Calculations with PBE+D3 in SIESTA yield the Young's modulus and effective hole mass of 7 crystals that contain phosphorus, which the table collects.

| crystal | structure | Young's modulus (GPa) | hole mass (mₑ) |
|---|---|---|---|
| B2PN | Amm2 | 200.2 | 0.26 |
| GaP | zinc blende | 123.8 | 0.21 |
| Al5As3P2 | R3m | 108.5 | 0.29 |
| Al3As2P | Imm2 | 107.7 | 0.27 |
| InP | zinc blende | 78.2 | 0.12 |
| In5AsP4 | I-4 | 76.3 | 0.09 |
| Li4PH | I4_1/a | 40.5 | 1.18 |

With 1.18 mₑ, Li4PH has the largest effective hole mass of all, while the effective hole mass of In5AsP4, 0.09 mₑ, is the smallest in the table. No tendency connects the effective hole mass with the Young's modulus among these crystals.